### Crystals of space group Cmmm: calculated density of states near the Fermi level, lattice parameter a and lattice parameter b

For 10 crystals of space group Cmmm, the density of states near the Fermi level, lattice parameter a and lattice parameter b were calculated with BLYP using VASP 6.6.1, and the values are given below. The mean atomic mass in the table is not a result of the calculations but follows from the formula.

```json
[
  {"crystal": "HfMo2N", "DOS within 0.2 eV of the Fermi level (states/eV per atom)": 0.838, "a (Å)": 4.5444, "b (Å)": 8.41, "mean atomic mass (u)": 96.1},
  {"crystal": "HfTi2N", "DOS within 0.2 eV of the Fermi level (states/eV per atom)": 0.465, "a (Å)": 4.6370, "b (Å)": 8.56, "mean atomic mass (u)": 72.1},
  {"crystal": "HfW2N", "DOS within 0.2 eV of the Fermi level (states/eV per atom)": 0.719, "a (Å)": 4.6395, "b (Å)": 8.34, "mean atomic mass (u)": 140.0},
  {"crystal": "ZrTi3C4", "DOS within 0.2 eV of the Fermi level (states/eV per atom)": 0.154, "a (Å)": 6.3483, "b (Å)": 8.97, "mean atomic mass (u)": 35.4},
  {"crystal": "ZrTa3C4", "DOS within 0.2 eV of the Fermi level (states/eV per atom)": 0.320, "a (Å)": 6.4836, "b (Å)": 9.17, "mean atomic mass (u)": 85.3},
  {"crystal": "ZrNb3C4", "DOS within 0.2 eV of the Fermi level (states/eV per atom)": 0.383, "a (Å)": 6.4978, "b (Å)": 9.18, "mean atomic mass (u)": 52.2},
  {"crystal": "Zr3VC4", "DOS within 0.2 eV of the Fermi level (states/eV per atom)": 0.393, "a (Å)": 6.5649, "b (Å)": 9.25, "mean atomic mass (u)": 46.6},
  {"crystal": "Zr3TaC4", "DOS within 0.2 eV of the Fermi level (states/eV per atom)": 0.227, "a (Å)": 6.6510, "b (Å)": 9.39, "mean atomic mass (u)": 62.8},
  {"crystal": "Zr3NbC4", "DOS within 0.2 eV of the Fermi level (states/eV per atom)": 0.253, "a (Å)": 6.6559, "b (Å)": 9.40, "mean atomic mass (u)": 51.8},
  {"crystal": "HfWO4", "DOS within 0.2 eV of the Fermi level (states/eV per atom)": 0.829, "a (Å)": 6.8630, "b (Å)": 7.02, "mean atomic mass (u)": 71.1}
]
```

Crystals with a larger lattice parameter b tend to have a lower density of states near the Fermi level. An exception is found in Zr3VC4 and ZrTi3C4: the lattice parameter b of Zr3VC4 is larger (9.25 Å against 8.97 Å), yet its density of states near the Fermi level is higher (0.393 states/eV per atom against 0.154 states/eV per atom).